**Minimum direct gap and ionisation energy in a set of films with (110) faces**

We calculated the minimum direct gap and ionisation energy of 7 films with (110) faces with PBE, using SIESTA 5.4.2, and the results are collected in the table. The structures used here were not relaxed with the same method. They had been relaxed earlier with LDA.

<table>
<tr><th>crystal</th><th>crystal structure</th><th>film</th><th>minimum direct gap (eV)</th><th>ionisation energy (eV)</th></tr>
<tr><td>SiO2(110)</td><td>I-4</td><td>18.5 Å</td><td>4.11</td><td>7.868</td></tr>
<tr><td>Cs2NaScF6(110)</td><td>Fm-3m</td><td>12.1 Å</td><td>6.41</td><td>7.397</td></tr>
<tr><td>SiC(110)</td><td>zinc blende</td><td>4.6 Å, H-capped</td><td>2.95</td><td>5.275</td></tr>
<tr><td>ZnTe(110)</td><td>zinc blende</td><td>6.4 Å</td><td>2.26</td><td>5.041</td></tr>
<tr><td>Sb4Te5Se(110)</td><td>C2/m</td><td>14.2 Å</td><td>0.24</td><td>4.619</td></tr>
<tr><td>ScInN2(110)</td><td>P4/mmm</td><td>4.5 Å</td><td>0.66</td><td>3.612</td></tr>
<tr><td>LuYN2(110)</td><td>P4/mmm</td><td>4.7 Å</td><td>0.36</td><td>2.439</td></tr>
</table>

No crystal in the table exceeds Cs2NaScF6(110) in minimum direct gap, which reaches 6.41 eV there, and none falls below Sb4Te5Se(110), at 0.24 eV. As a rule, though not a strict one, the crystals with a higher ionisation energy are also those with a larger minimum direct gap. One exception is SiO2(110) compared with Cs2NaScF6(110). Although the ionisation energy of SiO2(110) is higher, at 7.868 eV against 7.397 eV, its minimum direct gap of 4.11 eV is smaller than the 6.41 eV of Cs2NaScF6(110).